### Comparison of point defects in crystals that contain germanium by defect formation energy and gap between filled and empty levels

For 10 point defects in crystals that contain germanium, the defect formation energy and gap between filled and empty levels given below were calculated with rev-vdW-DF2 in Quantum ESPRESSO.

| crystal | crystal structure | defect | defect formation energy (eV) | gap between filled and empty levels (eV) |
|---|---|---|---|---|
| GeBi2Sb2Te7 | P-3m1 | Sb-on-Bi antisite, cell of 36 atoms | 0.249 | 0.22 |
| Ge2Sb2Te5 | P-3m1 | Sb-on-Ge antisite, cell of 36 atoms | 0.441 | 0.00 |
| GeBiSbTe4 | R3m | Sb-on-Bi antisite, cell of 28 atoms | 0.217 | 0.25 |
| GeBiSbSe4 | R3m | Se vacancy (next to 3 Ge and 3 Sb), cell of 27 atoms | 1.768 | 0.11 |
| Ge2BiSbS5 | R3m | Sb-on-Bi antisite, cell of 36 atoms | 0.155 | 0.00 |
| GeSb2Te2Se2 | R3m | Sb-on-Te antisite (6-fold site), cell of 28 atoms | -0.504 | 0.00 |
| Ge2SbAsTe5 | P3m1 | Sb-on-As antisite, cell of 36 atoms | -0.279 | 0.16 |
| GeSb2Se4 | R3m | Sb vacancy (site 2 of 2), cell of 27 atoms | 1.037 | 0.00 |
| GeSnO2 | P4/nmm | Ge-on-Sn antisite, −0.75% biaxial strain in the (001) plane, cell of 32 atoms | 0.360 | 0.86 |
| GeBi2Te4 | R-3m | Ge-on-Te antisite (3-fold site), cell of 28 atoms | 1.624 | 0.00 |

Knowing the gap between filled and empty levels of a crystal in this set says little about its defect formation energy.